### Numerical results for crystals of space group C2/m: Young's modulus, formation energy, band gap and volume per atom

The following table holds the Young's modulus, formation energy, band gap and volume per atom of 12 crystals of space group C2/m. The values come from calculations in CP2K with PBE. The band gaps here come from PBE, which usually underestimates them compared with measurement. Some of these crystals exist only on paper. Calculations like these do not show which of them can be made.

```
crystal    Young's modulus (GPa)  formation energy (eV/atom)  band gap (eV)  volume per atom (Å³)
Nb2Se5                        25                       -0.45          0.000                35.300
Nb2S5                         34                       -0.70          0.000                30.342
K2LaAlTe4                     37                       -1.03          0.255                35.940
Rb4PdPtC4                     39                       -0.04          1.277                27.468
K2LaScTe4                     41                       -1.38          1.064                36.539
KYC4                          50                        0.15          2.153                18.305
Ge3Pb                         62                        0.17          0.000                28.664
Ti2WSnS8                      63                       -0.89          0.000                21.488
SrHfC4                       124                       -0.04          0.000                13.999
HfNbO4                       141                       -2.97          0.000                14.043
Hf4ZnPt                      147                       -0.48          0.000                19.711
Sr2ScTaO6                    198                       -3.26          3.350                13.392
```

The Young's modulus ranges from 25 GPa for Nb2Se5 to 198 GPa for Sr2ScTaO6. As a tendency, the crystals with the larger volumes per atom have the lower Young's moduli. The tendency does not hold for K2LaScTe4 compared with Nb2S5. Although the volume per atom of K2LaScTe4 is larger, at 36.539 Å³ against 30.342 Å³, its Young's modulus of 41 GPa is higher than the 34 GPa of Nb2S5. The comparison of Ti2WSnS8 with KYC4 gives a further exception. Although the volume per atom of Ti2WSnS8 is larger (21.488 Å³ against 18.305 Å³), its Young's modulus is higher than that of KYC4 (63 GPa against 50 GPa). Averaged over the 3 crystals that contain hafnium, the Young's modulus is 137 GPa. For the remaining crystals it is 61 GPa.